Effective hole mass and band gap for crystals of space group P-4m2: calculated values

For 6 crystals of space group P-4m2, we calculated effective hole mass and band gap with PBEsol as implemented in SIESTA 5.4.2, and the results are collected below. The geometries come from an earlier relaxation with r2SCAN.

| crystal | hole mass (mₑ) | band gap (eV) |
|---|---|---|
| LaTaO4 | 6.293 | 1.9 |
| YTaO4 | 1.334 | 2.3 |
| ScAl2Ga3N6 | 0.795 | 2.4 |
| TaBiO4 | 0.781 | 1.1 |
| Zr3HfS8 | 0.357 | 0.7 |
| AlInAs2 | 0.126 | 0.8 |

If you compare crystals two at a time, the one with the larger band gap mostly also has the larger effective hole mass. The tendency does not hold for ScAl2Ga3N6 compared with LaTaO4. Although the band gap of ScAl2Ga3N6 is larger, at 2.4 eV against 1.9 eV, its effective hole mass of 0.795 mₑ is smaller than the 6.293 mₑ of LaTaO4. At one end of the band gap range we find ScAl2Ga3N6 with 2.4 eV, and at the other end Zr3HfS8 with 0.7 eV.